### The elastic constant C11 and elastic constant C12 of crystals of space group P-3m1

For this report I calculated the elastic constant C11 and elastic constant C12 of 8 crystals of space group P-3m1, using PBE+D3(BJ) in VASP, and the results are gathered in the table below. Unlike the other columns, the mean atomic mass comes straight from the formula rather than from the calculations.

```
crystal   C11 (GPa)  C12 (GPa)  mean atomic mass (u)
Al2S3        164.71         48                 30.03
Ga2S3        149.32         50                 47.13
HfSnS4       137.23         30                 70.91
ZrSnS4       132.76         30                 56.36
Zr3HfSe8     115.40         23                 90.33
ZrSnSe4      109.78         26                 87.64
ZrSnTe4       72.04         22                120.06
HfSnTe4       71.69         22                134.60
```

The elastic constant C11 ranges from 71.69 GPa for HfSnTe4 up to 164.71 GPa for Al2S3. Broadly speaking, the elastic constant C11 falls as the mean atomic mass rises, though there are some exceptions. HfSnS4 goes against this. Its mean atomic mass is higher than that of ZrSnS4 (70.91 u against 56.36 u), yet its elastic constant C11 is higher (137.23 GPa against 132.76 GPa).